The table lists the density and formation energy of 8 crystals that contain gallium, calculated with revPBE+D3(BJ) in GPAW.

| crystal | structure | density (g/cm³) | formation energy (eV/atom) |
|---|---|---|---|
| Ga4SeS3 | P3m1 | 4.301 | -0.7045 |
| Ga2SeS | P-6m2 | 4.625 | -0.6517 |
| Ga2AsP | Pmn2_1 | 4.724 | -0.3005 |
| Ga2PN | P3m1 | 4.816 | -0.1604 |
| Ga2TeSe | R3m | 5.441 | -0.4016 |
| GaInSe2 | R3m | 5.466 | -0.4932 |
| Ga2AsN | P3m1 | 5.599 | -0.0364 |
| Ga2SbN | P3m1 | 6.024 | 0.2018 |

Density: maximum 6.024 g/cm³ (Ga2SbN), minimum 4.301 g/cm³ (Ga4SeS3). In most cases, the crystal with the higher formation energy also has the higher density. Counterexample: Ga2AsP and GaInSe2. Formation energy: -0.3005 eV/atom and -0.4932 eV/atom. Density: 4.724 g/cm³ and 5.466 g/cm³. So Ga2AsP has the higher formation energy and yet the lower density. The 3 crystals that contain nitrogen have a mean density of 5.480 g/cm³, the others one of 4.911 g/cm³. The density rises step by step along Ga2PN 4.816 g/cm³, Ga2AsN 5.599 g/cm³, Ga2SbN 6.024 g/cm³, where one element is replaced by the next in its group.